# Energy above the bulk and minimum direct gap across a set of sheets that contain aluminium

Using VASP 6.6.1 with PBE+D3(BJ), I calculated the energy above the bulk and minimum direct gap of 8 sheets that contain aluminium, as listed below.

| crystal | form | energy above the bulk (J/m²) | minimum direct gap (eV) |
|---|---|---|---|
| Al2SbAs | single layer | 0.43 | 0.17 |
| AlGaIn2Te2Se2 | 2 layers | 0.32 | 0.86 |
| AlGaIn2Se6 | 2 layers | 0.30 | 1.08 |
| AlInCdS4 | single layer | 0.29 | 1.09 |
| AlGaTe2 | 2 layers | 0.29 | 1.59 |
| AlBiS3 | single layer | 0.34 | 1.91 |
| AlAgCl4 | 2 layers | 0.22 | 3.24 |
| AlGaCl6 | 2 layers | 0.19 | 3.93 |

The minimum direct gap and the energy above the bulk tended to move in opposite directions: where the minimum direct gap was larger, the energy above the bulk was mostly lower. AlBiS3 and AlGaIn2Se6 did not fit this. The minimum direct gap of AlBiS3 was larger (1.91 eV against 1.08 eV), but its energy above the bulk was higher, 0.34 J/m² against 0.30 J/m². In terms of energy above the bulk, Al2SbAs was at the top with 0.43 J/m² and AlGaCl6 at the bottom with 0.19 J/m².